# Calculated outward shift of the neighbours and maximum shift of a host atom of sulfur vacancies

In VASP 6.6.1, with PBE+D3(BJ), the outward shift of the neighbours and maximum shift of a host atom were calculated for 9 sulfur vacancies, and the table reports the results.

| crystal | crystal structure | defect | mean outward shift of neighbours (Å) | max. shift of a host atom (Å) |
|---|---|---|---|---|
| W2TeS3 | P3m1 | S vacancy (site 3 of 3), cell of 23 atoms | -0.036 | 0.038 |
| Mo2TeS3 | P3m1 | S vacancy (site 1 of 3), cell of 23 atoms | -0.031 | 0.038 |
| Mo2SeS3 | P3m1 | S vacancy (site 1 of 3), cell of 23 atoms | -0.025 | 0.038 |
| ZrHf2TiS8 | P2/m | S vacancy (next to 2 Hf and 1 Zr), cell of 23 atoms | 0.049 | 0.083 |
| ReMo3S8 | Pmm2 | S vacancy (site 2 of 4), cell of 23 atoms | 0.050 | 0.151 |
| Hf3Se2S4 | P-3m1 | S vacancy (site 2 of 2), cell of 35 atoms | 0.058 | 0.059 |
| ZrHf3SeS7 | Cm | S vacancy (site 7 of 7), cell of 23 atoms | 0.058 | 0.089 |
| TaS2 | P6_3/mmc | S vacancy, cell of 23 atoms | 0.173 | 0.415 |
| HfTiSe2S2 | Pm | S vacancy (next to 2 Hf and 1 Ti), cell of 23 atoms | 0.321 | 0.364 |

The largest outward shift of the neighbours in the table belongs to the S vacancy in HfTiSe2S2 (0.321 Å), the smallest to the S vacancy in W2TeS3 (-0.036 Å). In general, a larger maximum shift of a host atom goes with a larger outward shift of the neighbours in this table. With a maximum shift of a host atom of 0.151 Å, the S vacancy in ReMo3S8 exceeds the S vacancy in Hf3Se2S4 (0.059 Å) in this respect, yet the outward shift of the neighbours of the S vacancy in ReMo3S8, 0.050 Å, is smaller than that of the S vacancy in Hf3Se2S4, 0.058 Å. Averaged over the 3 crystals that contain molybdenum, the outward shift of the neighbours comes to -0.002 Å. For the others the mean is 0.104 Å.